The table below gives the band gap and electron affinity for 9 films that contain selenium, all of them calculated with r2SCAN in VASP. The crystal structures were relaxed beforehand with PBEsol.

| crystal | crystal structure | film | band gap (eV) | electron affinity (eV) |
|---|---|---|---|---|
| Cu2GeSe3(010) | Cc | 11.8 Å | 0.3 | 4.7 |
| CdCu2GeSe4(100) | I-42m | 8.6 Å | 0.8 | 4.9 |
| PbSe(001) | rock salt | 15.3 Å | 0.9 | 3.6 |
| Cd2HgTe2Se(11-20) | P3m1 | 9.0 Å | 1.5 | 4.0 |
| Ti2SeO3(001) | – | 9 Å, Se at the surface | 1.9 | 5.0 |
| AlAgSeS(010) | Cc | 8.2 Å | 2.2 | 3.7 |
| MgCdSe2(11-20) | R3m | 8.5 Å | 2.5 | 3.8 |
| MgZnSe2(11-20) | – | 10 Å, Se at the surface | 2.9 | 3.4 |
| BaSeO3(010) | P2_1/m | 8.5 Å | 4.0 | 2.2 |

At 5.0 eV, the electron affinity of Ti2SeO3(001) is the largest in the table. The smallest electron affinity, 2.2 eV, belongs to BaSeO3(010). The electron affinity and the band gap broadly run against each other in this table. A larger electron affinity usually comes with a smaller band gap. I find a departure from this tendency in Ti2SeO3(001) and Cu2GeSe3(010). The electron affinity is 5.0 eV for Ti2SeO3(001) and 4.7 eV for Cu2GeSe3(010), so it is larger for Ti2SeO3(001), yet the band gap of Ti2SeO3(001), 1.9 eV, is larger than the 0.3 eV of Cu2GeSe3(010).